Surface energy and mean nearest-neighbour distance of films with (100) faces, a worked exercise

The table below lists the surface energy and mean nearest-neighbour distance of 20 films with (100) faces, all calculated with MACE-MPA-0 in MACE.

| crystal | crystal structure | film | surface energy (J/m²) | mean nearest-neighbour distance (Å) |
|---|---|---|---|---|
| VGeO4(100) | Cmmm | 12.7 Å | 0.7 | 1.855 |
| NbAlO4(100) | C2/m | 11.6 Å | 1.4 | 1.882 |
| MgTa2O6(100) | P4_2/mnm | 7.1 Å | 1.0 | 1.933 |
| RhIrO4(100) | Cmmm | 12.8 Å | 1.3 | 1.968 |
| IrO2(100) | rutile | 13.5 Å | 1.8 | 1.974 |
| Ni2B(100) | I4/mcm | 7.5 Å | 3.4 | 2.025 |
| Sr2HfSnO6(100) | I4/m | 5.7 Å | 1.0 | 2.101 |
| FeCoAs2(100) | Pmn2_1 | 8.5 Å | 1.3 | 2.296 |
| TiTaCo2Si2(100) | Pmn2_1 | 7.3 Å | 2.8 | 2.366 |
| NiIrRuSi6(100) | Imm2 | 7.8 Å | 1.3 | 2.373 |
| AlCo(100) | Pmmn | 6.7 Å | 1.8 | 2.416 |
| Ga3SbAsP(100) | Imm2 | 8.2 Å | 0.5 | 2.447 |
| Zn4CdSe5(100) | I-4m2 | 6.2 Å | 0.3 | 2.466 |
| AlIn4SbP4(100) | I-4 | 14.0 Å | 0.7 | 2.514 |
| W3Si4Ge2(100) | C2/m | 11.8 Å | 1.9 | 2.519 |
| WSiGe(100) | Cmmm | 9.3 Å | 1.5 | 2.591 |
| ZrTiSi2Ge2(100) | C2 | 8.7 Å | 1.4 | 2.616 |
| In5SbAs4(100) | I-4m2 | 8.8 Å | 0.4 | 2.676 |
| LaAl3Au(100) | I4mm | 8.8 Å | 1.1 | 2.698 |
| LiSc(100) | P4/nmm | 6.4 Å | 0.8 | 3.062 |

Knowing the surface energy of a crystal in this table tells us little about its mean nearest-neighbour distance. Taking the 3 crystals that contain antimony on their own, we find a mean surface energy of 0.5 J/m². For the remainder the mean is 1.5 J/m².